For 13 films with (010) faces, the mean nearest-neighbour distance, surface energy, density of states near the Fermi level and work function were calculated with r2SCAN, using VASP, and the results are collected in the following table.

```
crystal            crystal structure    film  mean nearest-neighbour distance (Å)  surface energy (J/m²)  DOS within 0.2 eV of the Fermi level (states/eV per atom)  work function (eV)
CrB4(010)                       Pnnm  10.9 Å                                1.766                    4.2                                                       0.28               5.969
NiSi(010)                       Pmmn   9.8 Å                                2.305                    1.8                                                       0.35               4.989
ReW3(010)                       Immm   6.6 Å                                2.671                    3.4                                                       0.73               4.909
Cu2Pt(010)                    P2_1/m   4.0 Å                                2.519                    2.0                                                       0.65               4.777
CoPtSi2(010)                  Pmc2_1   5.9 Å                                2.262                    2.2                                                       0.45               4.714
NbW(010)                        Cmmm  11.3 Å                                2.751                    2.8                                                       0.78               4.668
TiGe2(010)                      Fddd   8.5 Å                                2.590                    1.3                                                       0.48               4.503
WMo2C3(010)                       Cm   8.7 Å                                2.126                    3.7                                                       0.39               4.404
NiPdSiGe(010)                 Pmc2_1  17.8 Å                                2.359                    1.7                                                       0.41               4.280
Al2GaInTe3Se(010)               Immm   5.8 Å                                2.790                    0.2                                                       0.37               4.120
AlCuAg2(010)                      Cm   8.9 Å                                2.542                    1.3                                                       0.31               4.020
ZrNi(010)                       Cmcm  14.8 Å                                2.628                    1.7                                                       0.74               3.661
HfTi2CN2(010)                   Imm2   4.3 Å                                2.096                    1.7                                                       0.47               2.615
```

Of the crystals listed, CrB4(010) has the highest surface energy, 4.2 J/m², and Al2GaInTe3Se(010) the lowest, 0.2 J/m². On the whole, the crystals with the higher surface energy are also those with the larger work function.

An exception is WMo2C3(010). Its surface energy of 3.7 J/m² exceeds the 1.8 J/m² of NiSi(010), but its work function, 4.404 eV, is smaller than that of NiSi(010), 4.989 eV. A mean surface energy of 3.3 J/m² is found for the 3 crystals that contain tungsten, compared with 1.8 J/m² for the rest.